Listed below are 9 tin-doped crystals that contain nitrogen together with their distance to the site's neighbours and substitution energy. These values were obtained from MACE-MPA-0 calculations in MACE 0.3.16.

```
crystal,crystal structure,defect,mean distance to neighbours (Å),substitution energy (eV)
Nb3Ga3N8,Pm,"Sn-doped, cell of 28 atoms",2.0793,1.233
HfTi2CN2,I4/mmm,"Sn-doped, cell of 30 atoms",2.2528,5.525
Mg2TaN3,C2/m,"Sn-doped, cell of 36 atoms",2.2024,4.787
Al2In3N5,R3m,"Sn-doped, cell of 40 atoms",2.0854,-0.357
In2AsN,R3m,"Sn-doped, cell of 28 atoms",2.2716,0.584
Ti5CN4,I4/m,"Sn-doped, cell of 30 atoms",2.1753,6.142
GaAlN2,Pmc2_1,"Sn-doped, cell of 32 atoms",2.0823,1.712
ScAlInN3,P3m1,"Sn-doped, cell of 24 atoms",2.2626,0.676
YScAl2N4,P2/m,"Sn-doped, cell of 32 atoms",2.2583,5.136
```

The distance to the site's neighbours ranges from 2.0793 Å for Sn-doped Nb3Ga3N8 to 2.2716 Å for Sn-doped In2AsN. The substitution energy and the distance to the site's neighbours of these crystals do not appear to be related in any clear way. Defect energies are stated for neutral defects, with atoms exchanged with the pure elements.